# A computational survey of Debye temperature, shear modulus and elastic constant C11 in crystals of three elements

The table gives the Debye temperature, shear modulus and elastic constant C11 of 7 crystals of three elements, all of which I computed at the PET-OMat-S level using UPET.

```
crystal	structure	elastic Debye temperature (K)	shear modulus (GPa)	C11 (GPa)
AlCuAg	half-Heusler	125	5.70	94.0
InBN2	P-4m2	627	105.08	350.8
Sc3AlCu2	P4/mmm	381	40.13	114.7
TiInO3	R3c	427	50.25	216.2
AlIn7P8	P-42m	309	32.90	90.0
Sc2Ag2Sn	P4/mbm	274	34.62	112.4
Mn2Fe9Co	P-6m2	568	127.68	363.4
```

A higher elastic constant C11 mostly goes along with a higher shear modulus in this set. An exception is found for AlCuAg and AlIn7P8: the elastic constant C11 of AlCuAg is higher (94.0 GPa against 90.0 GPa), yet its shear modulus is lower (5.70 GPa against 32.90 GPa). At the upper end of the shear modulus values lies Mn2Fe9Co with 127.68 GPa. At the lower end lies AlCuAg with 5.70 GPa. The 3 crystals that contain aluminium have a mean shear modulus of 26.24 GPa, against 79.41 GPa for the rest.